This table gives the effective electron mass and band gap for 8 crystals that contain sulfur. The values come from calculations with GLLB-SC, done in GPAW. The geometry of each crystal was relaxed beforehand, using PBE. The column with the mean atomic mass is not a computed result. It is derived from the formula.

```json
[
  {"crystal": "HfSnPb2S6 (Pmm2)", "mean atomic mass (u)": 90.4, "electron mass (mₑ)": 1.1, "band gap (eV)": 0.9},
  {"crystal": "Bi2TeS2 (I4_1md)", "mean atomic mass (u)": 121.9, "electron mass (mₑ)": 0.9, "band gap (eV)": 2.7},
  {"crystal": "Mg4Te2SeS (Imm2)", "mean atomic mass (u)": 57.9, "electron mass (mₑ)": 0.3, "band gap (eV)": 2.6},
  {"crystal": "ScTlS2 (P6_3/mmc)", "mean atomic mass (u)": 78.4, "electron mass (mₑ)": 1.1, "band gap (eV)": 2.0},
  {"crystal": "SiGeTeS3 (P1)", "mean atomic mass (u)": 54.1, "electron mass (mₑ)": 0.9, "band gap (eV)": 2.6},
  {"crystal": "Rb2S3 (Cmc2_1)", "mean atomic mass (u)": 53.4, "electron mass (mₑ)": 0.7, "band gap (eV)": 2.9},
  {"crystal": "Si2TeS3 (C2)", "mean atomic mass (u)": 46.7, "electron mass (mₑ)": 0.6, "band gap (eV)": 3.8},
  {"crystal": "CaZnCdS3 (P3m1)", "mean atomic mass (u)": 52.3, "electron mass (mₑ)": 0.2, "band gap (eV)": 2.9}
]
```

The effective electron mass and the band gap tend to move in opposite directions. Where the effective electron mass is larger, the band gap is mostly smaller. Compare Rb2S3 with Mg4Te2SeS. The effective electron mass is larger for Rb2S3 (0.7 mₑ) than for Mg4Te2SeS (0.3 mₑ). Still, the band gap of Rb2S3 is larger, at 2.9 eV against 2.6 eV.